Elastic constant C33 and minimum optical phonon frequency of crystals that contain cadmium

For 13 crystals that contain cadmium, elastic constant C33 and minimum optical phonon frequency were calculated with PBEsol using Quantum ESPRESSO 7.5 and are tabulated below.

| crystal | structure | C33 (GPa) | min. optical phonon at Γ (cm⁻¹) |
|---|---|---|---|
| CdGeP2 | I-42d | 99.42 | 59.57 |
| Zn2Cd2SeS3 | P3m1 | 119.64 | 34.67 |
| HgCdSe2 | P3m1 | 81.25 | 25.31 |
| Cd2PI | R3m | 31.19 | 33.80 |
| SrCdF4 | R-3m | 128.90 | 83.70 |
| ZnCd2HgS4 | P-4m2 | 82.56 | 25.51 |
| CdO | wurtzite | 100.71 | 54.40 |
| CdCN2 | R-3m | 264.34 | 189.59 |
| MgCd2F6 | P-3m1 | 142.58 | 80.66 |
| CdP2O6 | P-31m | 219.44 | 140.54 |
| MgZnCd2S4 | P3m1 | 110.24 | 35.84 |
| Cd6SeS5 | P3m1 | 93.60 | 23.80 |
| CdHg4Te5 | I-4m2 | 51.16 | 18.95 |

On the whole, the minimum optical phonon frequency is higher where the elastic constant C33 is higher. The trend does not hold for Zn2Cd2SeS3 and CdGeP2. Zn2Cd2SeS3 has the higher elastic constant C33, 119.64 GPa against 99.42 GPa, but its minimum optical phonon frequency is lower, 34.67 cm⁻¹ against 59.57 cm⁻¹. Of all entries, CdCN2 has the highest minimum optical phonon frequency and CdHg4Te5 the lowest minimum optical phonon frequency, at 189.59 cm⁻¹ and 18.95 cm⁻¹. Averaged over the 3 crystals that contain mercury, the minimum optical phonon frequency is 23.26 cm⁻¹. Over the others it is 73.66 cm⁻¹.